### Longitudinal speed of sound and elastic constant C12 of crystals of two elements

UPET was used with PET-MAD-S 1.6 for all entries. The table holds longitudinal speed of sound and elastic constant C12. It covers 10 crystals of two elements.

| crystal | structure | longitudinal speed of sound (km/s) | C12 (GPa) |
|---|---|---|---|
| BaSi2 | P4_332 | 4.758 | 35.97 |
| ZrGe | rock salt | 4.900 | 38.99 |
| RuGe2 | I4/mcm | 4.954 | 81.04 |
| SiGe3 | P-4m2 | 5.234 | 28.98 |
| ZnO | P4_2/mnm | 5.782 | 107.40 |
| SiGe | P-3m1 | 6.064 | 49.77 |
| TaAl3 | I4/mmm | 6.216 | 94.81 |
| Nb3N2 | R-3m | 6.251 | 139.07 |
| Ti4Al3 | P6/mmm | 7.414 | 45.28 |
| SiC | rock salt | 12.037 | 156.49 |

The top value of the longitudinal speed of sound belongs to SiC: 12.037 km/s. The bottom value belongs to BaSi2: 4.758 km/s. The longitudinal speed of sound tends to follow the elastic constant C12. Crystals whose elastic constant C12 is higher mostly have a longitudinal speed of sound that is higher. An exception is ZnO compared with Ti4Al3. Its elastic constant C12 is higher: 107.40 GPa versus 45.28 GPa. Its longitudinal speed of sound is lower: 5.782 km/s versus 7.414 km/s.